The following table summarises the minimum direct gap and formation energy of 16 crystals that contain aluminium, each calculated with PBEsol as implemented in Quantum ESPRESSO.

```
crystal      structure  minimum direct gap (eV)  formation energy (eV/atom)
Al3GaSbAs3         R3m                     0.19                     -0.2970
Al7As2P3N2        Imm2                     0.30                     -0.5656
AlGa3InAs4P         Cm                     0.51                     -0.3206
Al2Ga2As3P       P-4m2                     1.11                     -0.4012
Al2In2AsP3        P3m1                     1.30                     -0.3369
Al2GaInP4           Pm                     1.41                     -0.4283
ScAl3B4N8           Pm                     2.27                     -1.0831
Sc2Al2GaN5        Imm2                     2.48                     -1.3462
Al3InN4         P6_3mc                     2.58                     -1.1015
Al2B3N5             Cm                     2.98                     -1.1322
Al3InO6            R32                     3.75                     -2.6917
Al4GeO8           C2/m                     3.95                     -2.7765
AlGaO3             R-3                     4.26                     -2.5213
AlB3N4            P3m1                     4.85                     -1.1007
Al2InF9         P4/mmm                     5.13                     -3.1346
Al2SiO5           Cmcm                     5.60                     -2.9457
```

The formation energy ranges from -3.1346 eV/atom for Al2InF9 to -0.2970 eV/atom for Al3GaSbAs3. In most cases, a higher formation energy goes together with a smaller minimum direct gap. Al2In2AsP3 is an exception to this trend: its formation energy is higher than that of Al7As2P3N2 (-0.3369 eV/atom against -0.5656 eV/atom), yet its minimum direct gap is larger (1.30 eV against 0.30 eV). Averaged over the 4 crystals that contain oxygen, the formation energy is -2.7338 eV/atom. For the others, the mean is -0.9373 eV/atom.